## Maximum atomic spin moment and mean nearest-neighbour distance for a set of films with (010) faces

Below are the maximum atomic spin moment and mean nearest-neighbour distance of 11 films with (010) faces. All values come from calculations with PBEsol in the unnamed code.

```
crystal	crystal structure	film	max. spin moment of an atom (μB)	mean nearest-neighbour distance (Å)
Fe3NiPdPt(010)	Amm2	3.7 Å	3.00	2.4330
Fe5Ni(010)	Cmmm	5.9 Å	2.72	2.4048
Al5FeCu4(010)	C2/m	8.0 Å	2.12	2.4494
Co2CuAg(010)	Cm	5.2 Å	1.81	2.3604
MnW(010)	Cmm2	6.4 Å	1.78	2.5018
ZrVSe4(010)	Pc	12.6 Å	1.41	2.5102
Ba3IrO6(010)	C2/m	6.0 Å	1.15	2.1080
MgVO3(010)	Cmcm	10.1 Å	0.78	1.8150
NiCu2Pt(010)	Cm	6.6 Å	0.58	2.4630
Zr2Ti2VN5(010)	Imm2	6.5 Å	0.00	2.0840
Al6CoNiRu4(010)	Cmmm	6.2 Å	0.00	2.5066
```

Of the crystals in the table, ZrVSe4(010) has the largest mean nearest-neighbour distance (2.5102 Å) and MgVO3(010) has the smallest mean nearest-neighbour distance (1.8150 Å). Sorting the crystals by maximum atomic spin moment leaves the mean nearest-neighbour distance without any clear order, so the two appear unrelated in this set.